Density and mean nearest-neighbour distance of crystals of space group Pmma

For 14 crystals of space group Pmma, the table gives the density and mean nearest-neighbour distance as SevenNet-l3i5 calculations in SevenNet yield them. The calculations play no part in the mean atomic mass, which the formula already gives. The calculations say nothing about whether each of these crystals can be made, and some remain purely on paper.

```
crystal    density (g/cm³)  mean atomic mass (u)  mean nearest-neighbour distance (Å)
HfNi2Si                9.9                  81.0                                2.442
HfVN2                 10.2                  64.4                                2.181
Sr2SiGeO6              5.7                  37.2                                2.015
IrW                   20.5                 188.0                                2.745
BaSrTi2O6              5.4                  41.7                                2.148
SiGeSn                 4.7                  73.1                                2.485
Li2BiSbS4              4.5                  59.1                                2.579
CuAgSn2                7.8                 102.2                                2.707
SiGe                   3.8                  50.4                                2.399
TaMo3                 11.9                 117.2                                2.738
CrFeTe2                7.4                  90.8                                2.718
VWO5                   6.1                  45.0                                1.906
CoPd                  10.2                  82.7                                2.584
Pt2SiGe               13.2                 122.7                                2.536
```

At the top of the range in mean nearest-neighbour distance stands IrW with 2.745 Å. At the bottom stands VWO5 with 1.906 Å. On the whole, the mean nearest-neighbour distance grows with the mean atomic mass: where the mean atomic mass is higher, the mean nearest-neighbour distance is mostly larger too. One exception involves HfNi2Si and Li2BiSbS4. Although HfNi2Si has the higher mean atomic mass, with 81.0 u against 59.1 u, its mean nearest-neighbour distance of 2.442 Å is smaller than that of Li2BiSbS4, 2.579 Å.